The outward shift of the neighbours, maximum shift of a host atom and defect formation energy given here for 8 zirconium vacancies are computed values. They come from MACE-MPA-0 calculations carried out with MACE 0.3.16.

```
crystal     crystal structure                                      defect  mean outward shift of neighbours (Å)  max. shift of a host atom (Å)  defect formation energy (eV)
ZrP                 rock salt                Zr vacancy, cell of 31 atoms                                -0.102                           0.10                         -0.18
ZrVAl6                 P4/mmm                Zr vacancy, cell of 31 atoms                                -0.088                           0.10                          1.98
ZrTiAl2Sb2               F222                Zr vacancy, cell of 35 atoms                                -0.056                           0.15                          2.47
ZrFe2             cubic Laves                Zr vacancy, cell of 23 atoms                                -0.035                           0.29                          2.00
Zr3HfN4                 Pm-3m                Zr vacancy, cell of 31 atoms                                 0.029                           0.09                          2.69
ZrHf2C3                 P-3m1                Zr vacancy, cell of 23 atoms                                 0.085                           0.08                          8.01
Zr2SiGeO8                Cmm2  Zr vacancy (site 2 of 2), cell of 23 atoms                                 0.102                           0.14                         14.05
Li2ZrN2                 P-3m1                Zr vacancy, cell of 44 atoms                                 0.157                           0.46                          9.77
```

The maximum shift of a host atom of the Zr vacancy in Li2ZrN2 is the largest in this set, at 0.46 Å. At the other end, the Zr vacancy in ZrHf2C3 has a maximum shift of a host atom of 0.08 Å. Within this set, the maximum shift of a host atom does not follow the outward shift of the neighbours in any evident way.

Each defect is neutral. The energies are computed with the pure elements as the source and sink of exchanged atoms.